For this table we calculated the gap between filled and empty levels and outward shift of the neighbours of 7 tellurium vacancies in crystals that contain tellurium, using PBE as implemented in CP2K 2026.2.

| crystal | crystal structure | defect | gap between filled and empty levels (eV) | mean outward shift of neighbours (Å) |
|---|---|---|---|---|
| Sb4Te5Se | – | Te vacancy (site 2 of 3), sheet, cell of 19 atoms | 0.250 | −0.06 |
| InBi2SbTe6 | – | Te vacancy (next to 4 Bi, 1 In and 1 Sb), sheet, cell of 19 atoms | 0.000 | −0.08 |
| Hg3Te2S | P3m1 | Te vacancy (site 1 of 2), cell of 23 atoms | 0.000 | 0.55 |
| Cd2TeSe | P-4m2 | Te vacancy, cell of 31 atoms | 0.885 | −0.12 |
| GeBiSbTe4 | – | Te vacancy (next to 3 Bi and 3 Ge), sheet, cell of 27 atoms | 0.403 | −0.06 |
| Sb2TeSeS | – | Te vacancy (3-fold site), sheet, cell of 19 atoms | 0.421 | −0.09 |
| BiSbTe2Se | – | Te vacancy (next to 1 Bi and 2 Sb), sheet, cell of 19 atoms | 0.391 | −0.08 |

On the whole, outward shift of the neighbours and gap between filled and empty levels move in opposite directions here: a larger outward shift of the neighbours usually comes with a smaller gap between filled and empty levels. One exception is the Te vacancy in GeBiSbTe4. Its outward shift of the neighbours is larger than that of the Te vacancy in InBi2SbTe6 (−0.06 Å against −0.08 Å), yet its gap between filled and empty levels is larger (0.403 eV against 0.000 eV).